## Table of band gaps for crystals that contain sulfur

Below are calculated values of band gaps for 7 crystals that contain sulfur. The calculations used optB88-vdW in SIESTA 5.4.2. The geometries used here come from an earlier relaxation with HSE06+D3. Unlike the other columns, the mean atomic mass follows directly from the formula.

<table>
<tr><th>crystal</th><th>band gap (eV)</th><th>mean atomic mass (u)</th></tr>
<tr><td>Sc2Te2S (R-3m)</td><td>0.00</td><td>75.43</td></tr>
<tr><td>Bi2Te2S (R-3m)</td><td>0.35</td><td>141.04</td></tr>
<tr><td>P2Te2S (R-3m)</td><td>0.37</td><td>69.84</td></tr>
<tr><td>In2Bi2Te3S3 (Pm)</td><td>0.50</td><td>112.66</td></tr>
<tr><td>Al2Bi2Te3S3 (Pm)</td><td>0.60</td><td>95.09</td></tr>
<tr><td>La2Te2S (R-3m)</td><td>1.09</td><td>113.02</td></tr>
<tr><td>H4CSN2 (P2_1/c)</td><td>4.31</td><td>9.51</td></tr>
</table>

In this set, the mean atomic mass does not follow the band gap in any clear way. The band gap is largest for H4CSN2, with 4.31 eV. It is smallest for Sc2Te2S, with 0.00 eV.